We have now completed PBEsol calculations in VASP for 11 crystals that contain antimony, and the table below gives the resulting elastic constant C12, elastic constant C44 and shear modulus for each of them.

```
crystal          structure  C12 (GPa)  C44 (GPa)  shear modulus (GPa)
Al2GaIn2Sb5            R3m      32.66         22                 24.5
KZnSb             P6_3/mmc      27.64         12                 19.7
TiIrSb        half-Heusler     132.87         73                 68.0
Al3InSb4               R3m      33.13         23                 26.5
In5SbAs4             I-4m2      25.71         32                 24.5
Al2Ga4Sb3As3          P3m1      39.36         30                 33.8
Al3GaSb2As2          P-4m2      26.10         43                 33.9
Al2BSb2As            I-4m2      31.26         50                 40.0
SrCd2SbP              P3m1      36.19         21                 25.1
CsNa2Sb            Heusler       9.44          7                  9.8
In2BSb2As            I-4m2      42.06         36                 25.8
```

Among these crystals, TiIrSb has the highest shear modulus, at 68.0 GPa, while CsNa2Sb has the lowest, at 9.8 GPa. On the whole, crystals with a higher shear modulus also tend to have a higher elastic constant C44, although the trend is not without exceptions. This tendency does not hold everywhere. Al3InSb4 has a higher shear modulus than In5SbAs4 (26.5 GPa against 24.5 GPa), yet its elastic constant C44 of 23 GPa is lower than the 32 GPa of In5SbAs4.